### Calculated elastic constant C12 and elastic constant C13 for crystals of space group P-3m1

For 10 crystals of space group P-3m1, the elastic constant C12 and elastic constant C13 given here come from PBEsol calculations run in VASP 6.6.1. Values of mean atomic mass come from the chemical formula rather than from the calculations.

<table>
<tr><th>crystal</th><th>C12 (GPa)</th><th>C13 (GPa)</th><th>mean atomic mass (u)</th></tr>
<tr><td>CdPb2SeS2</td><td>50</td><td>51</td><td>112</td></tr>
<tr><td>NbMoN2</td><td>235</td><td>206</td><td>54</td></tr>
<tr><td>Al3Cu</td><td>69</td><td>75</td><td>36</td></tr>
<tr><td>CaZn2Sb2</td><td>37</td><td>29</td><td>83</td></tr>
<tr><td>CdAg2S2</td><td>86</td><td>68</td><td>78</td></tr>
<tr><td>BaPb2P2</td><td>58</td><td>22</td><td>123</td></tr>
<tr><td>Ce2TiO6</td><td>145</td><td>161</td><td>47</td></tr>
<tr><td>Al3NiCu</td><td>84</td><td>56</td><td>41</td></tr>
<tr><td>AgPt</td><td>152</td><td>125</td><td>151</td></tr>
<tr><td>Al3NiCu2</td><td>101</td><td>72</td><td>44</td></tr>
</table>

In general, the elastic constant C13 is higher where the elastic constant C12 is higher. Compare CdAg2S2 with Al3Cu: the elastic constant C12 is 86 GPa against 69 GPa, while the elastic constant C13 is 68 GPa against 75 GPa, so the elastic constant C13 of CdAg2S2 is lower despite its higher elastic constant C12.